Crystals that contain nitrogen: calculated band gap and volume per atom

For 15 crystals that contain nitrogen, the band gap and volume per atom were calculated with PBEsol, using VASP 6.6.1. The results are given in the table below.

```
crystal,structure,band gap (eV),volume per atom (Å³)
VN2,I4/mcm,0.0,7.44
H4NF,P6_3mc,6.2,9.89
TaN,R-3m,0.0,10.47
ScAl7N8,P3m1,4.0,10.88
Ga3AlN4,Cmc2_1,2.4,11.13
Ga3AlN4,P-43m,2.3,11.13
GaN,P6_3/mmc,1.4,11.19
GaN,P3m1,1.9,11.37
ScAl3N4,P-43m,3.2,11.38
Sc5Al11N16,P1,3.5,11.53
Al3InN4,P1,2.3,11.56
Ga3InN4,Cm,0.8,12.32
Ta2N,P3m1,0.0,13.20
GaIn3N4,P3m1,0.0,14.45
HgC2S2N2,C2/m,2.3,19.97
```

Knowing the volume per atom of a crystal in this table gives no clear indication of its band gap. The volume per atom ranges from 7.44 Å³ for VN2 to 19.97 Å³ for HgC2S2N2.